Listed here are 14 films that contain germanium together with their work function and density of states near the Fermi level, which were obtained from PBEsol calculations in GPAW.

```
crystal	crystal structure	film	work function (eV)	DOS within 0.2 eV of the Fermi level (states/eV per atom)
PdPt5Ge3(010)	Amm2	17.3 Å	5.1	0.28
Fe3Pt3Ge2(111)	–	8 Å, Pt at the surface	5.0	0.67
NiGe(010)	Pnma	3.5 Å	4.9	0.69
PdPt4Si2Ge(010)	–	12 Å, Pd at the surface	4.9	0.32
NiPtGe2(010)	P2_1/m	7.2 Å	4.7	0.52
TaGe2Sb(11-20)	R3m	7.3 Å	4.7	0.45
WMoGe2(10-10)	P-3m1	10.9 Å	4.5	0.71
NiPdGe2(100)	Pmn2_1	5.3 Å	4.4	0.44
VWSi3Ge(010)	Amm2	9.0 Å	4.4	0.73
TiNbSiGe(100)	–	7 Å, Nb at the surface	4.2	0.72
CeCu2Ge2(100)	I4/mmm	6.2 Å	4.0	1.94
Hf2Ge(101)	I4/mcm	4.1 Å	3.8	1.14
CaGeBP(100)	–	8 Å, Ge at the surface	3.7	0.27
BaMg2Ge2(100)	–	9 Å, Mg at the surface	3.2	0.31
```

Among these crystals, CeCu2Ge2(100) has the highest density of states near the Fermi level, 1.94 states/eV per atom, and CaGeBP(100) the lowest density of states near the Fermi level, 0.27 states/eV per atom. No clear relation between the work function and the density of states near the Fermi level is apparent in this table.